**Minimum direct gaps of crystals that contain indium**

The minimum direct gaps of 14 crystals that contain indium, calculated at the HSE06@PBE level with GPAW 26.7.0, are listed in the table. Prior to these calculations, all structures were relaxed with PBE+D3(BJ). The mean atomic mass is not a calculated result but follows directly from the chemical formula.

| crystal | minimum direct gap (eV) | mean atomic mass (u) |
|---|---|---|
| GaIn3Te4 (Cm) | 0.25 | 115.6 |
| GaInO2 (R3m) | 0.58 | 54.1 |
| GaIn3Te4 (P3m1) | 0.70 | 115.6 |
| InSbPN (P3m1) | 0.81 | 70.4 |
| Ga2In2TeSe3 (Pm) | 0.87 | 91.7 |
| GaInSe2 (Pmn2_1) | 1.13 | 85.6 |
| NbInP2Br2 (Pm) | 1.36 | 71.6 |
| AlGa2InSe4 (P3m1) | 1.57 | 74.6 |
| In2Se3 (Pnma) | 1.59 | 93.3 |
| Ga5InSe4S2 (Cm) | 1.61 | 70.3 |
| InSbI6 (R3) | 2.29 | 124.7 |
| Al2InB3N6 (Amm2) | 2.98 | 23.8 |
| InBr3 (C2/m) | 3.57 | 88.6 |
| TaInCl8 (P2) | 4.20 | 57.9 |

No clear relation between mean atomic mass and minimum direct gap is apparent in this set. When the crystals are divided according to whether they contain gallium, mean minimum direct gaps of 0.96 eV (for the 7 that do) and 2.40 eV (for the others) are obtained.